The table lists the volume per atom and density of 10 crystals that contain molybdenum, calculated with PBEsol+U in VASP. The mean atomic mass is given by the composition and needs no calculation.

| crystal | volume per atom (Å³) | density (g/cm³) | mean atomic mass (u) |
|---|---|---|---|
| MoTeO6 (P4/mmm) | 13.55 | 4.90 | 39.9 |
| MoSeO6 (P4/mmm) | 12.85 | 4.38 | 33.9 |
| MoPbO3 (cubic perovskite) | 12.58 | 9.27 | 70.2 |
| SrMoO3 (cubic perovskite) | 12.46 | 6.17 | 46.3 |
| In6MoO12 (R-3) | 12.34 | 6.92 | 51.4 |
| CaMoO3 (cubic perovskite) | 12.06 | 5.07 | 36.8 |
| TiAu2MoO6 (P4/mmm) | 11.87 | 8.87 | 63.4 |
| TiAg2MoO6 (P4/mmm) | 11.75 | 6.44 | 45.6 |
| MoO2 (rutile) | 10.96 | 6.46 | 42.6 |
| MgMoN2 (P6_3/mmc) | 9.55 | 6.44 | 37.1 |

A higher mean atomic mass mostly goes with a higher density in this table. An exception appears when SrMoO3 is compared with MoO2. With a mean atomic mass of 46.3 u against 42.6 u, SrMoO3 has the higher mean atomic mass, while its density (6.17 g/cm³) is lower than that of MoO2 (6.46 g/cm³).

The atoms of SrMoO3 are heavier on average, yet it is the less dense of the two. Its atoms take up more room, with a volume per atom of 12.46 Å³ against 10.96 Å³ for MoO2. Density is mean atomic mass divided by volume per atom. The larger volume therefore accounts for the difference. The values of density span from 9.27 g/cm³ for MoPbO3 down to 4.38 g/cm³ for MoSeO6.